Below are transverse speed of sound and lattice thermal conductivity at 300 K for 9 crystals of two elements. All numbers come from our own PBEsol calculations in VASP 6.6.1.

| crystal | transverse speed of sound (km/s) | lattice thermal conductivity at 300 K (W/(m K)) |
|---|---|---|
| SrBr2 (fluorite) | 1.64 | 2 |
| SiSe2 (I-42d) | 1.95 | 5 |
| CdF2 (fluorite) | 2.23 | 4 |
| HfO2 (P2_1/c) | 3.19 | 13 |
| Si9Pb (Imm2) | 3.72 | 25 |
| CaO (rock salt) | 4.84 | 26 |
| Al2O3 (R-3c) | 6.25 | 35 |
| SiO2 (rutile) | 7.07 | 84 |
| BeO (zinc blende) | 7.13 | 418 |

The table shows the transverse speed of sound mostly following the lattice thermal conductivity at 300 K: higher lattice thermal conductivity at 300 K, higher transverse speed of sound. Not every pair follows the pattern. For SiSe2 and CdF2, the lattice thermal conductivities at 300 K are 5 W/(m K) and 4 W/(m K), so SiSe2 has the higher lattice thermal conductivity at 300 K, yet the transverse speeds of sound are 1.95 km/s and 2.23 km/s, and the transverse speed of sound of SiSe2 is the lower one.